Calculated band gap and volume per atom for crystals that contain oxygen

This entry holds the band gap and volume per atom of 7 crystals that contain oxygen, as calculated with optB88-vdW in CP2K 2026.2.

| crystal | band gap (eV) | volume per atom (Å³) |
|---|---|---|
| NaNb4O5F (P4/mmm) | 0.000 | 13.07 |
| Ba3HfSn2O9 (P4/mmm) | 0.974 | 14.78 |
| TiO2 (fluorite) | 1.161 | 9.37 |
| GaInO3 (P6_3/mmc) | 1.214 | 12.06 |
| SnSiO4 (I4_1/a) | 1.696 | 10.31 |
| BaSrTi2O6 (P4mm) | 1.764 | 12.75 |
| BaSrZr2O6 (Fm-3m) | 3.192 | 14.89 |

The largest volume per atom in the table belongs to BaSrZr2O6 (14.89 Å³), the smallest to TiO2 (9.37 Å³). There is no clear link between volume per atom and band gap in this set. Ba3HfSn2O9 and BaSrZr2O6 have nearly the same volume per atom (14.78 Å³ and 14.89 Å³), but their band gaps differ clearly, 0.974 eV against 3.192 eV. Among the 3 crystals that contain barium, the mean volume per atom is 14.14 Å³, compared with 11.20 Å³ for the remaining ones.